**Results for crystals of four elements: minimum optical phonon frequency and Young's modulus**

Calculations with vdW-DF-cx in SIESTA have given us the minimum optical phonon frequency and Young's modulus of 16 crystals of four elements, which are set out in the table below.

```
crystal      structure  min. optical phonon at Γ (cm⁻¹)  Young's modulus (GPa)
Ga3InTe2Se2       P3m1                             18.1                   36.6
MgZn4Se2S3         R3m                             26.0                   62.5
GaIn3Sb2As2        R3m                             28.8                   54.0
AlHgSbSe           R3m                             29.7                   54.2
AlCdSbSe           R3m                             39.5                   55.5
TiZnCu2S4        I-42m                             54.1                   47.9
KLaSn2O6        P4/mmm                             55.9                  212.8
ZnPbSeS            R3m                             59.4                   70.8
GePbSeS            R3m                             62.5                   86.2
LiBiSO          P4/nmm                             70.9                  103.3
Sc2GaInS6           R3                             71.3                   73.6
LiMgAuSn         F-43m                            103.8                   48.8
LiMgPtSn         F-43m                            118.8                  109.5
LiMgPdSn         F-43m                            125.3                   98.6
Li2TaSbO6           R3                            182.7                  235.1
LiZrAlPd         F-43m                            190.3                  178.4
```

Of all the entries, Li2TaSbO6 shows the highest Young's modulus, namely 235.1 GPa, and Ga3InTe2Se2 the lowest, namely 36.6 GPa. Looking across the table, the Young's modulus and the minimum optical phonon frequency mostly move together, so that a higher Young's modulus usually comes with a higher minimum optical phonon frequency. The comparison between KLaSn2O6 and LiMgAuSn runs the other way. Although the Young's modulus of KLaSn2O6 is higher, at 212.8 GPa against 48.8 GPa, its minimum optical phonon frequency is lower, at 55.9 cm⁻¹ against 103.8 cm⁻¹. On average, the Young's modulus is 183.7 GPa among the 3 crystals that contain oxygen, compared with 75.1 GPa among the rest of the table.